Calculations with PET-OMat-S in UPET 0.3.1 gave the density and lattice parameter a of 11 crystals of space group Fm-3m that contain oxygen, which the table reports. The column of mean atomic mass is derived from the formula alone.

| crystal | density (g/cm³) | a (Å) | mean atomic mass (u) |
|---|---|---|---|
| Ba2LiOsO6 | 6.8 | 8.199 | 56.78 |
| Sr2TaAlO6 | 6.6 | 7.861 | 47.92 |
| Ba2ZnMoO6 | 6.4 | 8.210 | 53.20 |
| La2TiCoO6 | 6.6 | 7.856 | 48.06 |
| Ba2TaInO6 | 7.5 | 8.396 | 66.64 |
| Ba2SrIrO6 | 6.6 | 8.665 | 65.05 |
| Ba2MgIrO6 | 7.1 | 8.176 | 58.72 |
| Ca2TiSiO6 | 4.0 | 7.486 | 25.21 |
| Ba2CaIrO6 | 6.6 | 8.461 | 60.30 |
| Ba2CaWO6 | 6.4 | 8.521 | 59.46 |
| BaTi2PbO6 | 6.9 | 8.004 | 53.63 |

- The lattice parameter a ranges from 7.486 Å for Ca2TiSiO6 to 8.665 Å for Ba2SrIrO6.
- Ordering the crystals by lattice parameter a shows that the mean atomic mass is generally higher where the lattice parameter a is larger.
- Ba2ZnMoO6 and Ba2MgIrO6 depart from this tendency. The lattice parameter a of Ba2ZnMoO6 is larger (8.210 Å against 8.176 Å), but its mean atomic mass is lower (53.20 u against 58.72 u).
- Splitting the table gives 8 crystals that contain barium, with a mean lattice parameter a of 8.329 Å. The other crystals average 7.734 Å.